### The band gap and effective electron mass of crystals of three elements

Calculated band gap and effective electron mass are given for 7 crystals of three elements. The calculations were done with LDA in VASP. For the structures, an earlier relaxation with PBE was used. The column of mean atomic mass comes from the formula, not from the calculations. Measured band gaps are usually larger than those calculated with LDA.

| crystal | structure | mean atomic mass (u) | band gap (eV) | electron mass (mₑ) |
|---|---|---|---|---|
| Mg4CBr4 | I4/mmm | 47.6 | 0.815 | 0.12 |
| YSc2N3 | Cmcm | 36.8 | 0.410 | 0.35 |
| Na2SeO | P31m | 35.2 | 0.414 | 0.40 |
| Sc4InN5 | I4/m | 36.5 | 0.884 | 0.57 |
| ZrSi2O6 | C222 | 27.0 | 4.770 | 0.61 |
| TiWO5 | Pmn2_1 | 44.5 | 1.017 | 0.79 |
| KAu2Br3 | Cmcm | 112.1 | 2.328 | 0.84 |

The band gap ranges from 0.410 eV for YSc2N3 to 4.770 eV for ZrSi2O6. In most cases, a larger band gap goes with a larger effective electron mass. Exceptions may occur. One exception is Mg4CBr4 compared with YSc2N3: Mg4CBr4 has the larger band gap of the two (0.815 eV against 0.410 eV), yet its effective electron mass is smaller (0.12 mₑ against 0.35 mₑ).